Summary of mean nearest-neighbour distance and band gap for crystals of space group I-4m2 that contain oxygen

Below are the mean nearest-neighbour distance and band gap of 7 crystals of space group I-4m2 that contain oxygen, as calculated using r2SCAN in VASP 6.6.1.

<table>
<tr><th>crystal</th><th>mean nearest-neighbour distance (Å)</th><th>band gap (eV)</th></tr>
<tr><td>ZrSnO4</td><td>2.06</td><td>3.897</td></tr>
<tr><td>Zn2CdO3</td><td>2.02</td><td>0.541</td></tr>
<tr><td>YTaO4</td><td>2.02</td><td>3.015</td></tr>
<tr><td>NbVO4</td><td>1.98</td><td>0.000</td></tr>
<tr><td>ZrHf5Si2O16</td><td>1.89</td><td>4.485</td></tr>
<tr><td>ThHfSi2O8</td><td>1.74</td><td>5.180</td></tr>
<tr><td>SiO2</td><td>1.61</td><td>6.578</td></tr>
</table>

A larger mean nearest-neighbour distance tends to go with a smaller band gap, although not in every case. ZrSnO4 and NbVO4 are an exception: the mean nearest-neighbour distance of ZrSnO4 is larger (2.06 Å against 1.98 Å), but its band gap of 3.897 eV is larger than that of NbVO4 (0.000 eV). ZrSnO4 shows the largest mean nearest-neighbour distance in the table, at 2.06 Å, whilst SiO2 shows the smallest, at 1.61 Å.